**Table of band gaps for crystals that contain hydrogen**

This section reports band gaps of 6 crystals that contain hydrogen, computed with r2SCAN in VASP 6.6.1. The calculations were performed on structures previously relaxed with HSE06+D3. Unlike the other columns, the mean atomic mass is obtained from the formula and not computed. These calculations do not establish whether all of these crystals can be made. Some exist only on paper.

<table>
<tr><th>crystal</th><th>structure</th><th>band gap (eV)</th><th>mean atomic mass (u)</th></tr>
<tr><td>H11C16N3</td><td>P-1</td><td>2.016</td><td>8.2</td></tr>
<tr><td>SiH9C3Cl</td><td>P2_1/m</td><td>6.417</td><td>7.8</td></tr>
<tr><td>H4SeCN2</td><td>P-42_1m</td><td>3.692</td><td>15.4</td></tr>
<tr><td>H4SeCN2</td><td>Pmc2_1</td><td>3.277</td><td>15.4</td></tr>
<tr><td>H2C9S2I2N2</td><td>P-1</td><td>1.596</td><td>26.8</td></tr>
<tr><td>H4CN2O</td><td>P-42_1m</td><td>5.656</td><td>7.5</td></tr>
</table>

The mean atomic mass and the band gap broadly move in opposite directions: a higher mean atomic mass usually comes with a smaller band gap. The tendency does not hold for H4SeCN2 (P-42_1m) compared with H11C16N3. With a higher mean atomic mass (15.4 u, against 8.2 u for H11C16N3), H4SeCN2 (P-42_1m) has a larger band gap, 3.692 eV against 2.016 eV. The band gap ranges from 1.596 eV for H2C9S2I2N2 to 6.417 eV for SiH9C3Cl.